**Calculated band gap, degree of spin polarisation near the Fermi level and volume per atom of crystals of space group R-3 that contain oxygen**

I calculated the band gap, degree of spin polarisation near the Fermi level and volume per atom of 8 crystals of space group R-3 that contain oxygen with PBE in VASP and list the results in the table below. Unlike the other columns, the mean atomic mass requires no calculation and is derived from the formula alone.

```
crystal    band gap (eV)  degree of spin polarisation (%)  mean atomic mass (u)  volume per atom (Å³)
VMnB2O6            0.000                            100.0                  22.3                   9.3
MgFeO3             0.000                            100.0                  25.6                   9.7
La2MgMoO6          0.000                            100.0                  49.4                  12.8
Sr2LaIrO6          0.000                             91.5                  60.2                  15.2
Ca2LaIrO6          0.000                             91.4                  50.7                  14.4
Ba2LaIrO6          0.000                             90.5                  70.2                  16.0
MgOsO3             0.000                             64.2                  52.5                  10.7
La2AlFeO6          0.633                             32.3                  45.7                  11.4
```

As a rule, though not without exceptions, the crystals with a larger volume per atom are also those whose mean atomic mass is higher. An exception is found for La2MgMoO6 and MgOsO3: the volume per atom of La2MgMoO6 is larger (12.8 Å³ against 10.7 Å³), yet its mean atomic mass is lower (49.4 u against 52.5 u). Averaged over the 3 crystals that contain iridium, the volume per atom is 15.2 Å³. The remaining crystals average 10.8 Å³. The series Ca2LaIrO6 14.4 Å³, Sr2LaIrO6 15.2 Å³, Ba2LaIrO6 16.0 Å³ shows a steady rise in volume per atom from one member to the next.